The table lists the bulk modulus, Young's modulus, Debye temperature and volume per atom of 15 crystals that contain germanium. We calculate all values with PBEsol in VASP 6.6.1. These calculations cannot tell whether every crystal here can actually be made. Some exist only on paper.

```
crystal         structure  bulk modulus (GPa)  Young's modulus (GPa)  elastic Debye temperature (K)  volume per atom (Å³)
CsKGeF6              P3m1               14.71                     22                         194.49                  17.3
Cs2GeF6             Fm-3m               17.92                     18                         156.12                  19.8
Si4Ge3Sn            P-43m               74.85                    123                         407.49                  22.6
YGe                  Cmcm               87.20                    145                         366.18                  22.0
Mg3ZnGe2O8          P-3m1              121.09                    127                         492.43                  11.0
TiNbGe2              Cmmm              145.93                    165                         384.70                  16.0
ZrNiGe             P6_3mc              156.42                    227                         447.44                  15.5
TiNiGe       half-Heusler              160.16                    228                         493.92                  14.6
CoSiGe             P4/mmm              161.81                    160                         424.26                  13.5
MgZnGeO4             Imma              178.40                    218                         612.52                  10.2
ZrHfGe2O8              Cm              183.41                    159                         451.72                  12.6
Nb4Co4SiGe3         P-43m              201.22                    275                         496.94                  14.8
WSiGe              P4/mmm              217.13                    408                         533.11                  14.1
Si3Ge3N8               C2              228.67                    311                         772.23                  10.4
Si3GeSn2N8            R3m              232.24                    373                         770.69                  10.2
```

As a rule, the table shows a smaller volume per atom for crystals whose Debye temperature is higher. Compared with CsKGeF6, Si4Ge3Sn goes against the trend. It has a higher Debye temperature, 407.49 K instead of 194.49 K, and still its volume per atom of 22.6 Å³ is larger than the 17.3 Å³ of CsKGeF6. The mean volume per atom is 11.3 Å³ for the 3 crystals that contain oxygen, compared with 15.9 Å³ for the rest of the table.